## Films with (010) faces that contain oxygen: ionisation energy, electron affinity and band gap

The following 11 films with (010) faces that contain oxygen were calculated with PBE in VASP, and the table reports their ionisation energy, electron affinity and band gap. Structural relaxation was carried out beforehand with PBEsol, and the resulting structures were used without further change.

| crystal | crystal structure | film | ionisation energy (eV) | electron affinity (eV) | band gap (eV) |
|---|---|---|---|---|---|
| La3YO6(010) | Cm | 7.7 Å | 4.122 | 1.29 | 2.83 |
| Y2HfSiO7(010) | Cm | 9.2 Å | 5.685 | 1.77 | 3.92 |
| HfO2(010) | P2_1/c | 7.8 Å | 3.719 | 1.89 | 1.83 |
| PbSO3(010) | P2_1/m | 10.6 Å | 6.143 | 3.00 | 3.14 |
| Sr2ZnWO6(010) | P2_1/c | 11.2 Å | 6.011 | 3.80 | 2.21 |
| Al2SiGeO7(010) | Cm | 11.8 Å | 7.095 | 4.16 | 2.93 |
| SiO2(010) | Pna2_1 | 10.6 Å | 8.010 | 4.24 | 3.77 |
| Ta2O5(010) | Pmmn | 19.5 Å | 5.562 | 4.53 | 1.04 |
| AuBiO3(010) | Ama2 | 19.8 Å | 5.355 | 4.63 | 0.72 |
| V2O5(010) | Pmmn | 17.5 Å | 6.616 | 5.58 | 1.04 |
| GeSnO4(010) | Cmmm | 13.1 Å | 7.401 | 6.41 | 1.00 |

Of all entries, Y2HfSiO7(010) shows the largest band gap (3.92 eV). At the other end stands AuBiO3(010), with 0.72 eV. Taken as a whole, the entries with a larger band gap show a smaller electron affinity in most cases.

One departure concerns SiO2(010) and HfO2(010). The band gap is 3.77 eV for SiO2(010) and 1.83 eV for HfO2(010), while the electron affinity is 4.24 eV and 1.89 eV respectively, so the electron affinity of SiO2(010) is larger despite the larger band gap. Averaged over the 3 crystals that contain silicon, the band gap is 3.54 eV. The remaining crystals average 1.73 eV.